### Computed density and volume per atom of selected crystals of the WC type

Listed here are 18 crystals of the WC type together with their density and volume per atom, each obtained from a PBE calculation in VASP.

| crystal | density (g/cm³) | volume per atom (Å³) |
|---|---|---|
| LiH | 0.8 | 8.29 |
| BeS | 1.3 | 26.34 |
| CaB | 2.0 | 20.92 |
| KF | 2.4 | 19.84 |
| RbBa | 2.5 | 74.88 |
| KAg | 2.8 | 42.90 |
| BP | 3.3 | 10.42 |
| SiN | 4.0 | 8.74 |
| RbHg | 4.7 | 50.92 |
| GaH | 5.0 | 11.65 |
| BeTe | 5.5 | 20.51 |
| CaBi | 6.2 | 33.46 |
| ErBe | 6.6 | 22.04 |
| InO | 7.2 | 15.01 |
| FeGe | 7.8 | 13.62 |
| RuSi | 7.9 | 13.52 |
| EuBi | 8.3 | 36.06 |
| TaSb | 16.0 | 15.66 |

TaSb shows the highest density in the table (16.0 g/cm³), while the lowest belongs to LiH (0.8 g/cm³). For the crystals listed, the density and the volume per atom appear to be unrelated in any clear way. The density of a crystal is its mean atomic mass over its volume per atom. When mass is given in u and volume in Å³, the quotient times 1.6605 is the density in g/cm³.